For this exercise we take 17 crystals of space group Fm-3m and tabulate their formation energy, linear thermal expansion coefficient at 300 K and longitudinal speed of sound. Every value was calculated with PET-OMAD-S, using UPET.

| crystal | formation energy (eV/atom) | linear thermal expansion at 300 K (×10⁻⁶/K) | longitudinal speed of sound (km/s) |
|---|---|---|---|
| Sc6In2CN | -1.004 | 7.6 | 6.593 |
| Sc6InSnB2 | -0.536 | 9.0 | 5.968 |
| Pd6SnPb | -0.418 | 14.2 | 4.289 |
| ZnPt6Sn | -0.368 | 12.4 | 4.147 |
| LiScAl6 | -0.280 | 15.7 | 7.295 |
| VMo3 | -0.100 | 5.2 | 6.054 |
| Cu6AuPt | -0.099 | 15.5 | 4.399 |
| V3Mo | -0.079 | 8.2 | 5.354 |
| NbMo3 | -0.078 | 5.3 | 5.848 |
| Cu6AuPd | -0.077 | 15.4 | 4.575 |
| Ta3Mo | -0.064 | 7.9 | 3.914 |
| V3W | -0.051 | 7.7 | 4.805 |
| WMo3 | -0.003 | 5.3 | 5.623 |
| Ta3Nb | 0.004 | 8.0 | 3.650 |
| TaNb3 | 0.004 | 8.1 | 4.087 |
| TaV3 | 0.040 | 9.9 | 4.277 |
| Ta3V | 0.044 | 8.4 | 3.686 |

Of all the crystals listed, LiScAl6 has the largest linear thermal expansion coefficient at 300 K (15.7 ×10⁻⁶/K) and VMo3 the smallest (5.2 ×10⁻⁶/K). In this table there is no clear relation between the linear thermal expansion coefficient at 300 K and the formation energy.

Splitting the table, the mean linear thermal expansion coefficient at 300 K is 6.4 ×10⁻⁶/K for the 5 crystals that contain molybdenum and 11.0 ×10⁻⁶/K for the remaining ones. Although Sc6In2CN and V3W share practically the same linear thermal expansion coefficient at 300 K (7.6 ×10⁻⁶/K, 7.7 ×10⁻⁶/K), their formation energies of -1.004 eV/atom and -0.051 eV/atom are clearly apart.